## Table of ionisation energy, band gap and electron affinity for films with (11-20) faces

Calculated values of the ionisation energy, band gap and electron affinity for 8 films with (11-20) faces are collected in the table. The calculations used WC in GPAW. Structures were not relaxed with the method used here but earlier, with PBE.

| crystal | crystal structure | film | ionisation energy (eV) | band gap (eV) | electron affinity (eV) |
|---|---|---|---|---|---|
| B2PN(11-20) | R3m | 8.7 Å | 4.87 | 0.2 | 4.66 |
| Ga3SbAsP(11-20) | P3m1 | 6.2 Å | 5.04 | 0.3 | 4.72 |
| CdSiN2(11-20) | R3m | 9.5 Å | 5.09 | 0.3 | 4.75 |
| GaIn2SbP2(11-20) | P3m1 | 6.4 Å | 5.06 | 0.5 | 4.57 |
| GaInSbAs(11-20) | R3m | 4.4 Å | 4.97 | 1.3 | 3.64 |
| Cd2HgSeS2(11-20) | P3m1 | 4.3 Å | 5.82 | 1.7 | 4.14 |
| GaP(11-20) | wurtzite | 7.8 Å | 5.54 | 1.8 | 3.78 |
| PbSb2O6(11-20) | P-31m | 10.8 Å | 7.03 | 2.2 | 4.84 |

For the ionisation energy, the extremes are PbSb2O6(11-20) at 7.03 eV and B2PN(11-20) at 4.87 eV. On the whole, the band gap is larger where the ionisation energy is higher. CdSiN2(11-20) goes against this tendency. Its ionisation energy is higher than that of GaInSbAs(11-20) (5.09 eV against 4.97 eV), yet its band gap, 0.3 eV, is smaller than the 1.3 eV of GaInSbAs(11-20). With almost equal ionisation energy, 5.04 eV for Ga3SbAsP(11-20) and 4.97 eV for GaInSbAs(11-20), the two crystals still differ clearly in band gap, 0.3 eV against 1.3 eV.